Point defects in crystals that contain phosphorus: outward shift of the neighbours, maximum gap near the Fermi level and defect formation energy

Here we collect calculated values of the outward shift of the neighbours, maximum gap near the Fermi level and defect formation energy for 8 point defects in crystals that contain phosphorus. Every value comes from PBEsol calculations run in the unnamed plane-wave code.

| crystal | crystal structure | defect | mean outward shift of neighbours (Å) | max. gap near the Fermi level (eV) | defect formation energy (eV) |
|---|---|---|---|---|---|
| GaIn3P4 | Cm | In-on-Ga antisite, cell of 32 atoms | 0.144 | 0.73 | 0.3 |
| Al3InP4 | I-42m | In-on-Al antisite (site 2 of 2), cell of 32 atoms | 0.135 | 1.50 | 0.9 |
| Al3Ga2InAs2P4 | P1 | Ga-on-Al antisite (site 2 of 3), cell of 36 atoms | -0.002 | 1.29 | 0.3 |
| Ti3Ag2P6TeO24 | R3 | P vacancy (site 2 of 2), cell of 35 atoms | 0.369 | 1.34 | 12.5 |
| GaP | zinc blende | P-on-Ga antisite, cell of 32 atoms | 0.044 | 0.51 | 1.9 |
| Cd2AsPSe6 | – | Se-on-Cd antisite (site 2 of 2), sheet, cell of 30 atoms | 0.091 | 0.69 | 2.5 |
| In4AsP3 | P3m1 | P-on-As antisite, cell of 32 atoms | -0.056 | 0.34 | -0.1 |
| Ga5AsP4 | Cm | P vacancy (site 4 of 4), cell of 29 atoms | -0.187 | 0.56 | 3.5 |

Of the crystals listed, the P vacancy in Ti3Ag2P6TeO24 has the highest defect formation energy (12.5 eV) and the P-on-As antisite in In4AsP3 the lowest (-0.1 eV). Sorting the crystals by defect formation energy does not bring any clear order to the outward shift of the neighbours.

All defects considered here are neutral. Their energies are given for atoms exchanged with the pure elements.